Values of density of states near the Fermi level, distance to the site's neighbours, change in volume per atom and substitution energy for point defects in crystals that contain ruthenium

The 14 point defects in crystals that contain ruthenium below are listed with their density of states near the Fermi level, distance to the site's neighbours, change in volume per atom and substitution energy, computed by PBEsol in GPAW.

| crystal | crystal structure | defect | DOS within 0.4 eV of the Fermi level (states/eV per atom) | mean distance to neighbours (Å) | change in volume (%) | substitution energy (eV) |
|---|---|---|---|---|---|---|
| LaCeRu4 | F-43m | Y-doped, cell of 24 atoms | 1.386 | 3.14 | 0.01 | 0.1 |
| PtRu2 | R32 | Au-doped, cell of 24 atoms | 1.164 | 2.75 | 1.38 | 1.3 |
| Ru4AsP | P4mm | Sn-doped, cell of 24 atoms | 1.004 | 2.69 | 1.74 | 0.9 |
| Ru | fcc | Au-doped, cell of 27 atoms | 0.993 | 2.73 | 0.99 | 0.6 |
| AlRu | CsCl type | In-doped, cell of 32 atoms | 0.749 | 2.64 | 1.48 | 1.8 |
| TiVRuC | P-3m1 | Se-doped, cell of 32 atoms | 0.718 | 2.30 | 3.66 | 2.9 |
| Ni2Ir3RuSi3 | P3m1 | Ag-doped, cell of 36 atoms | 0.687 | 2.67 | 0.92 | 1.5 |
| Al4CoPtRu2 | P4/mmm | Fe-doped, cell of 32 atoms | 0.504 | 2.51 | −0.80 | 0.6 |
| Al2NiAgRu | I4mm | Pt-doped, cell of 25 atoms | 0.483 | 2.81 | −0.61 | −1.1 |
| Ti2Al2RhRu3 | P4/mmm | Au-doped, cell of 32 atoms | 0.475 | 2.87 | 1.03 | 1.0 |
| NiRuSi2 | P4/mmm | Pd-doped, cell of 32 atoms | 0.416 | 2.70 | 0.83 | 1.1 |
| Co2NiRuSi8 | P4/mmm | Ga-doped, cell of 24 atoms | 0.276 | 2.54 | 4.18 | 2.4 |
| NbAlRu2 | Heusler | Hg-doped, cell of 32 atoms | 0.264 | 2.74 | 1.21 | 2.7 |
| RuSi | CsCl type | As-doped, cell of 32 atoms | 0.195 | 2.55 | 0.78 | 1.6 |

A larger change in volume per atom mostly goes with a higher substitution energy in these crystals. The trend does not hold for Sn-doped Ru4AsP relative to As-doped RuSi: change in volume per atom 1.74 % against 0.78 %, substitution energy 0.9 eV against 1.6 eV. The crystal with the larger change in volume per atom thus has the lower substitution energy. Extremes of substitution energy: maximum 2.9 eV (Se-doped TiVRuC), minimum −1.1 eV (Pt-doped Al2NiAgRu). The defect energies given are for neutral defects, with atoms exchanged with the pure elements.